The mean nearest-neighbour distance and formation energy reported here for 13 crystals that contain titanium are calculated values. I obtained them with PET-OMAD-S, as implemented in UPET 0.3.1, and list them in the table.

\begin{tabular}{lrrr}
\hline
crystal & structure & mean nearest-neighbour distance (Å) & formation energy (eV/atom) \\
\hline
Ti2PN & R-3m & 2.209 & -1.4772 \\
Ti5Nb & P-62m & 2.861 & 0.0390 \\
Ti2TaNbV2N6 & C2 & 2.070 & -1.4365 \\
ZrHf2TiN4 & P2/m & 2.212 & -1.9278 \\
Ti2NbVSi8 & C222 & 2.502 & -0.6422 \\
TiV4Mo & F-43m & 2.598 & -0.0072 \\
Ti3Mo3C5 & Cm & 2.058 & -0.6097 \\
TiAl & Pnma & 2.708 & -0.3661 \\
TiTaSiGe & Pmmm & 2.573 & -0.3883 \\
TiTa2W & C2/m & 2.779 & 0.0094 \\
HfTi2WSi4 & Pm & 2.496 & -0.6765 \\
TiTaMo2 & Imm2 & 2.680 & -0.1646 \\
Ti3NbSi2Ge2 & Pmm2 & 2.658 & -0.5022 \\
\hline
\end{tabular}

I observe a general tendency for the formation energy to be higher in crystals whose mean nearest-neighbour distance is larger, with some exceptions. An exception is ZrHf2TiN4: its mean nearest-neighbour distance of 2.212 Å is larger than that of Ti3Mo3C5 (2.058 Å), but its formation energy is lower, -1.9278 eV/atom compared with -0.6097 eV/atom. Averaged over the 3 crystals that contain nitrogen, the formation energy is -1.6138 eV/atom. For the other crystals the mean is -0.3308 eV/atom. These calculations leave open whether each crystal can be made. Some of the structures exist only on paper.